### Computed lattice parameter a and band gap of selected crystals with the half-Heusler structure that contain tellurium

The table lists the lattice parameter a and band gap of 6 crystals with the half-Heusler structure that contain tellurium, calculated with r2SCAN in GPAW.

| crystal | a (Å) | band gap (eV) |
|---|---|---|
| TiFeTe | 5.8465 | 1.293 |
| ScRhTe | 6.2835 | 0.800 |
| TiOsTe | 6.1229 | 0.935 |
| ZrTeO | 6.3549 | 0.882 |
| TiRuTe | 6.0980 | 1.023 |
| LiAgTe | 6.5057 | 0.778 |

The band gap ranges from 0.778 eV for LiAgTe to 1.293 eV for TiFeTe. As a tendency, the band gap decreases as the lattice parameter a increases, so crystals with a larger lattice parameter a mostly show a smaller band gap. Compared with ScRhTe, ZrTeO has a larger lattice parameter a (6.3549 Å against 6.2835 Å) but a larger band gap (0.882 eV against 0.800 eV), which runs against the trend. For the 3 crystals that contain titanium, the mean band gap comes to 1.084 eV. The remaining crystals have a mean of 0.820 eV.